For 7 crystals that contain lead, the Fermi velocity, mean nearest-neighbour distance and density of states near the Fermi level were calculated with PBEsol in VASP. The values are given below. The column of mean atomic mass was obtained from the formula alone.

```
crystal      structure  mean Fermi velocity (×10⁵ m/s)  mean nearest-neighbour distance (Å)  DOS within 0.2 eV of the Fermi level (states/eV per atom)  mean atomic mass (u)
InPbSe2         P4/mmm                            6.00                               2.9855                                                       0.32                119.99
AgPb3           I4/mmm                            9.98                               3.3407                                                       0.42                182.37
PtPbTeSe           R3m                            7.19                               2.7589                                                       0.42                152.21
MgPb              C2/m                            9.35                               3.1207                                                       0.43                115.75
NiPbC     half-Heusler                            5.42                               2.4569                                                       0.54                 92.63
PbBi           WC type                           11.51                               3.4165                                                       0.55                208.09
CdFeCoPb          P4mm                            2.59                               2.7294                                                       1.09                108.60
```

Mean nearest-neighbour distance: maximum for PbBi (3.4165 Å), minimum for NiPbC (2.4569 Å). The Fermi velocity and the mean nearest-neighbour distance tend to increase together. PtPbTeSe and InPbSe2 run against this. PtPbTeSe has the higher Fermi velocity (7.19 ×10⁵ m/s against 6.00 ×10⁵ m/s), but its mean nearest-neighbour distance, 2.7589 Å, is smaller than the 2.9855 Å of InPbSe2.